The table lists transverse speed of sound and shear modulus for 7 crystals that contain sulfur, all calculated with PET-OMAD-S in UPET 0.3.1.

```json
[
  {"crystal": "Sr4TeS3 (Pm-3m)", "transverse speed of sound (km/s)": 2.654, "shear modulus (GPa)": 28.78},
  {"crystal": "LiGaS2 (P-3m1)", "transverse speed of sound (km/s)": 3.193, "shear modulus (GPa)": 36.78},
  {"crystal": "GaIn2S3 (P-3m1)", "transverse speed of sound (km/s)": 1.968, "shear modulus (GPa)": 20.32},
  {"crystal": "Cd2TeS (P-4m2)", "transverse speed of sound (km/s)": 1.627, "shear modulus (GPa)": 14.48},
  {"crystal": "ZnCd4Se2S3 (Imm2)", "transverse speed of sound (km/s)": 1.903, "shear modulus (GPa)": 18.70},
  {"crystal": "InMo3S3 (P6_3/m)", "transverse speed of sound (km/s)": 2.104, "shear modulus (GPa)": 27.57},
  {"crystal": "Mg4TeSe2S (Amm2)", "transverse speed of sound (km/s)": 1.919, "shear modulus (GPa)": 11.81}
]
```

With 36.78 GPa, LiGaS2 has the highest shear modulus in the table, while Mg4TeSe2S has the lowest, 11.81 GPa. In most cases, the shear modulus is higher where the transverse speed of sound is higher. Mg4TeSe2S runs against this: its transverse speed of sound is higher than that of Cd2TeS (1.919 km/s against 1.627 km/s), yet its shear modulus, 11.81 GPa, is lower than the 14.48 GPa of Cd2TeS. For the 3 crystals that contain tellurium, the mean shear modulus comes to 18.36 GPa. The other crystals give a mean of 25.84 GPa.